## Mean nearest-neighbour distance, refractive index at 193 nm and reflectance at 589 nm computed for a set of crystals that contain barium

For this entry we calculated the mean nearest-neighbour distance, refractive index at 193 nm and reflectance at 589 nm of 6 crystals that contain barium, using SCAN as implemented in VASP.

```
crystal    structure  mean nearest-neighbour distance (Å)  refractive index at 193 nm  reflectance at 589 nm (%)
BaHfN2O8       P-3m1                                1.542                       2.357                          9
BaHfSb2O8      P-3m1                                1.963                       2.052                         10
BaHfP2O8       P-3m1                                1.683                       2.170                          7
BaTiO3          P4mm                                2.099                       1.889                         19
BaHfAs2O8      P-3m1                                1.812                       2.353                          8
Ba2SnO4       I4/mmm                                2.232                       2.510                         12
```

We see no clear connection between the reflectance at 589 nm and the refractive index at 193 nm in these crystals. For BaHfN2O8 2.357, BaHfP2O8 2.170, BaHfAs2O8 2.353, BaHfSb2O8 2.052, where one element steps down its group, the refractive index at 193 nm follows no single direction.